We consider 9 crystals of two elements. Their volume per atom, density and Fermi velocity were calculated with VASP 6.6.1 at the rVV10 level and are listed below. The column with the mean atomic mass requires no calculation, since it is determined by the formula alone.

| crystal | volume per atom (Å³) | mean atomic mass (u) | density (g/cm³) | mean Fermi velocity (×10⁵ m/s) |
|---|---|---|---|---|
| CuCl2 (P4/mmm) | 25.1 | 44.8 | 2.97 | 3.819 |
| WS3 (ReO3 type) | 26.1 | 70.0 | 4.45 | 5.015 |
| RuSi2 (fluorite) | 15.7 | 52.4 | 5.55 | 5.088 |
| YZn (CsCl type) | 23.0 | 77.1 | 5.56 | 2.941 |
| NbTe2 (R3m) | 28.1 | 116.0 | 6.86 | 2.361 |
| PdTe2 (CdI2 type) | 26.3 | 120.5 | 7.61 | 6.163 |
| RhTe2 (CdI2 type) | 25.7 | 119.4 | 7.71 | 5.560 |
| FePd (WC type) | 14.2 | 81.1 | 9.49 | 3.182 |
| ReW2 (Fmmm) | 16.2 | 184.6 | 18.95 | 6.307 |

The highest density is found for ReW2 and the lowest for CuCl2. A tendency can be seen in the table: a higher mean atomic mass mostly comes with a higher density.

Not every pair follows this pattern. For PdTe2 the mean atomic mass is 120.5 u and for FePd it is 81.1 u, so PdTe2 has the higher mean atomic mass, yet the density of PdTe2, 7.61 g/cm³, is lower than the 9.49 g/cm³ of FePd. PdTe2 has heavier atoms than FePd, yet it is less dense. The reason is that each atom occupies more volume, at 26.3 Å³ against 14.2 Å³.